### Calculated density and minimum optical phonon frequency of crystals of space group Cm

For 12 crystals of space group Cm, the density and minimum optical phonon frequency were calculated with PET-MAD-S 1.6, using UPET. The results are given in the table below.

| crystal | density (g/cm³) | min. optical phonon at Γ (cm⁻¹) |
|---|---|---|
| Hg2SeS | 7.610 | 19 |
| SrHfAs6 | 6.566 | 51 |
| YSc2Ga3N6 | 5.832 | -193 |
| Ga4B2Sb3N3 | 5.766 | -61 |
| GaIn5Sb6 | 5.607 | 37 |
| GaIn5Sb3As3 | 5.595 | 37 |
| ZnCd3Se4 | 5.479 | 34 |
| Ge5Sn7 | 5.471 | 35 |
| AlIn4SbAs5P | 5.041 | 35 |
| ScSbTe2S | 4.997 | -59 |
| Si4GeSn3 | 4.368 | 64 |
| Ta3VS10 | 4.289 | -44 |

The density and the minimum optical phonon frequency show no clear relation in this table. Where the table gives a negative phonon frequency, the frequency is in fact imaginary. This means the structure cannot be regarded as stable in this form.